Crystals of space group I-42d: formation energy, basal-plane phonon-limited hole mobility at 300 K, mean nearest-neighbour distance and basal-plane phonon-limited electron mobility at 300 K

For 11 crystals of space group I-42d, the formation energy, basal-plane phonon-limited hole mobility at 300 K, mean nearest-neighbour distance and basal-plane phonon-limited electron mobility at 300 K were calculated with r2SCAN, using VASP, and are given in the following table. Mobilities combine HSE06 bands (VASP) with GGA electron–phonon couplings (Quantum ESPRESSO).

| crystal | formation energy (eV/atom) | basal-plane phonon-limited hole mobility at 300 K (cm²/(V s)) | mean nearest-neighbour distance (Å) | basal-plane phonon-limited electron mobility at 300 K (cm²/(V s)) |
|---|---|---|---|---|
| B2SeC | 0.021 | 889.3 | 1.7755 | 815.59 |
| B2CS | -0.262 | 850.9 | 1.7257 | 791.34 |
| BSi2As | -0.094 | 841.0 | 2.1168 | 1089.52 |
| Si2BP | -0.205 | 667.3 | 2.0835 | 1259.14 |
| B2TeC | 0.456 | 618.3 | 1.8553 | 1033.39 |
| SiTe2 | -0.094 | 157.5 | 2.5285 | 67.69 |
| BeSiN2 | -1.438 | 66.8 | 1.7492 | 1621.10 |
| Al2CS | -0.759 | 57.4 | 2.0591 | 554.75 |
| MgGeN2 | -0.755 | 43.9 | 1.9232 | 774.96 |
| InAlN2 | -0.875 | 32.1 | 1.9639 | 732.65 |
| Al2CO | -1.470 | 21.8 | 1.9222 | 388.00 |

The basal-plane phonon-limited hole mobility at 300 K and the formation energy tend to rise together across the table. Of B2CS and B2TeC, it is B2CS that has the higher basal-plane phonon-limited hole mobility at 300 K (850.9 cm²/(V s), against 618.3 cm²/(V s) for B2TeC). Its formation energy, however, is lower: -0.262 eV/atom against 0.456 eV/atom. With respect to the formation energy, the extremes are B2TeC at 0.456 eV/atom and Al2CO at -1.470 eV/atom.